## Calculated volumes per atom for crystals that contain boron

Table lists 13 crystals that contain boron with volumes per atom, calculated with LDA in SIESTA. The mean atomic mass column comes from the formula, not from the calculations.

| crystal | mean atomic mass (u) | volume per atom (Å³) |
|---|---|---|
| GaBBiAs (R3m) | 91.11 | 20.352 |
| Ga2BAs2P (Imm2) | 55.18 | 18.228 |
| YAg3B (Pm-3m) | 84.67 | 16.883 |
| GaB2SbP2 (P3m1) | 45.84 | 16.330 |
| Al4B3P7 (Cm) | 25.51 | 16.081 |
| InBN2 (R3) | 38.41 | 12.020 |
| InBN2 (P-6m2) | 38.41 | 11.393 |
| NbMnB (P-62m) | 52.88 | 10.665 |
| InB3N4 (C2/m) | 25.41 | 10.318 |
| InBN2 (P3m1) | 38.41 | 10.230 |
| AlB2N3 (Fmm2) | 15.10 | 9.549 |
| FeNiBP (Pm) | 39.08 | 9.257 |
| BN (zinc blende) | 12.41 | 5.809 |

The largest volume per atom belongs to GaBBiAs (20.352 Å³) and the smallest to BN (5.809 Å³). Crystals with a larger volume per atom mostly have a higher mean atomic mass as well.

Al4B3P7 and FeNiBP go against the trend. Volume per atom: 16.081 Å³ and 9.257 Å³. Mean atomic mass: 25.51 u and 39.08 u, so the mean atomic mass of Al4B3P7 is lower. 3 crystals contain gallium. Their mean volume per atom is 18.303 Å³, against 11.220 Å³ for the rest. LDA usually gives volumes slightly smaller than measured, and so densities slightly too high.